# Calculated volume per atom, maximum zone-centre phonon frequency without LO shift and lattice parameter c for crystals with the hcp structure

The table lists volume per atom, maximum zone-centre phonon frequency without LO shift and lattice parameter c for 6 crystals with the hcp structure. All values were calculated with vdW-DF-C09 in SIESTA.

```
crystal	volume per atom (Å³)	max. phonon at Γ, no LO shift (cm⁻¹)	c (Å)
Tl	29.36	90	5.452
Mg	22.53	261	5.174
Cd	20.04	129	5.187
Ag	16.88	197	4.713
Ti	16.75	193	4.592
Re	14.62	116	4.450
```

Mg has the highest maximum zone-centre phonon frequency without LO shift in the table, at 261 cm⁻¹. Tl has the lowest, at 90 cm⁻¹. No clear pattern links the maximum zone-centre phonon frequency without LO shift to the lattice parameter c in this set.